Using TASK in GPAW, we calculated the band gap and effective electron mass of 6 crystals that contain tantalum, and the results are collected in the table below. The crystal structures had already been relaxed with r2SCAN before these calculations were made. The mean atomic mass is given by the formula of each crystal, not by the calculations.

```
crystal,structure,band gap (eV),electron mass (mₑ),mean atomic mass (u)
BaSrTaAlO6,F-43m,4.67,0.9,53
Ca2ScTaO6,Fm-3m,4.40,0.6,40
BaCaScTaO6,F-43m,4.31,0.6,50
TaRuAs,half-Heusler,1.13,0.3,119
TaRuBi,half-Heusler,1.11,0.2,164
TaRuP,half-Heusler,1.00,0.3,104
```

The effective electron mass and the band gap move together for most of these crystals, a larger effective electron mass generally coming with a larger band gap. One pair that breaks the pattern is TaRuP and TaRuBi. Although TaRuP has a larger effective electron mass (0.3 mₑ, compared with 0.2 mₑ for TaRuBi), its band gap is smaller (1.00 eV, compared with 1.11 eV).